This table collects the density of states near the Fermi level and work function of 6 films with (101) faces. Each value was calculated in GPAW 26.7.0 with PBE. The structures were taken from an earlier relaxation with PBEsol.

| crystal | crystal structure | film | DOS within 0.2 eV of the Fermi level (states/eV per atom) | work function (eV) |
|---|---|---|---|---|
| FePt(101) | P4/mmm | 4.4 Å | 0.992 | 4.76 |
| SrCo2Ge2(101) | I4/mmm | 3.7 Å | 1.041 | 4.59 |
| Al2Cu(101) | I4/mcm | 11.3 Å | 0.377 | 4.43 |
| Hg(101) | I4/mmm | 12.5 Å | 0.246 | 4.37 |
| ZnIn2(101) | I4/mcm | 10.5 Å | 0.446 | 3.93 |
| YB2C2(101) | P4/mbm | 10.2 Å | 0.208 | 3.48 |

The table shows a tendency for the work function to be larger in crystals whose density of states near the Fermi level is higher. One counterexample is SrCo2Ge2(101), whose density of states near the Fermi level of 1.041 states/eV per atom is higher than that of FePt(101) (0.992 states/eV per atom). Its work function of 4.59 eV is nevertheless smaller than the 4.76 eV found for FePt(101).